### Crystals of space group Cm and their longitudinal speed of sound and shear modulus

For 18 crystals of space group Cm we ran PBEsol calculations in VASP. The table shows the resulting longitudinal speed of sound and shear modulus.

| crystal | longitudinal speed of sound (km/s) | shear modulus (GPa) |
|---|---|---|
| Tl2Bi2Te3Se | 2.8 | 20.8 |
| CaMg2CdTe4 | 3.2 | 6.9 |
| Rb2KNaS6 | 3.4 | 9.4 |
| KPTeH2O3 | 3.4 | 13.4 |
| Cd4Se3S | 3.7 | 15.2 |
| GaSb3P4 | 3.8 | 28.7 |
| Mg4Te3Se | 3.8 | 11.8 |
| Cd3HgS4 | 3.9 | 16.7 |
| Mg6Sb3As | 4.1 | 14.5 |
| AlGa2Cd3As3Se3 | 4.2 | 26.7 |
| AlGaSbAs | 4.7 | 33.1 |
| Be6Te5S | 5.0 | 43.7 |
| Ga4InAs2P3 | 5.3 | 43.9 |
| Al3Ga3SbAs3P2 | 5.5 | 41.5 |
| Lu2NbAlO7 | 5.5 | 46.0 |
| ScAlInBP4 | 5.8 | 35.0 |
| ThZrTiO6 | 6.0 | 59.7 |
| YScAlInN4 | 7.7 | 119.0 |

- Among these crystals, YScAlInN4 has the highest shear modulus (119.0 GPa) and CaMg2CdTe4 the lowest (6.9 GPa).
- Crystals with a higher shear modulus tend to have a higher longitudinal speed of sound as well, though not in every case.
- Not every pair follows this. For Tl2Bi2Te3Se the shear modulus is 20.8 GPa and the longitudinal speed of sound is 2.8 km/s. For Mg4Te3Se they are 11.8 GPa and 3.8 km/s. So the higher shear modulus here comes with the lower longitudinal speed of sound.
- Taking only the 3 crystals that contain indium, the mean shear modulus comes to 66.0 GPa. The rest of the table gives 25.9 GPa.